In MACE, with MACE-MPA-0, the minimum optical phonon frequencies were calculated for 8 crystals of space group P4_2/mnm, and the table reports the results. Unlike the other columns, the mean atomic mass comes from the formula rather than from the calculations.

| crystal | min. optical phonon at Γ (cm⁻¹) | mean atomic mass (u) |
|---|---|---|
| MgCu4P2 | 53.75 | 48.6 |
| Ti2Sn3O10 | 74.35 | 40.8 |
| K2Zn6O7 | −46.52 | 38.8 |
| ZnF2 | 79.18 | 34.5 |
| MgNb2O6 | −114.40 | 34.0 |
| MgAs2O6 | 113.01 | 30.0 |
| MgF2 | 101.50 | 20.8 |
| MgP2O6 | 156.78 | 20.2 |

The mean atomic mass and the minimum optical phonon frequency tend to move in opposite directions: crystals with a higher mean atomic mass mostly show a lower minimum optical phonon frequency. An exception is Ti2Sn3O10 against MgNb2O6: Ti2Sn3O10 has the higher mean atomic mass of the two (40.8 u against 34.0 u), yet its minimum optical phonon frequency of 74.35 cm⁻¹ is higher than that of MgNb2O6 (−114.40 cm⁻¹).

Although the mean atomic mass of ZnF2 (34.5 u) is close to that of MgNb2O6 (34.0 u), the minimum optical phonon frequencies are clearly apart, 79.18 cm⁻¹ and −114.40 cm⁻¹. The highest minimum optical phonon frequency in the table belongs to MgP2O6 (156.78 cm⁻¹), the lowest to MgNb2O6 (−114.40 cm⁻¹). Where the table lists a negative phonon frequency, this should be read as an imaginary frequency. It follows that the structure is not stable in this particular form.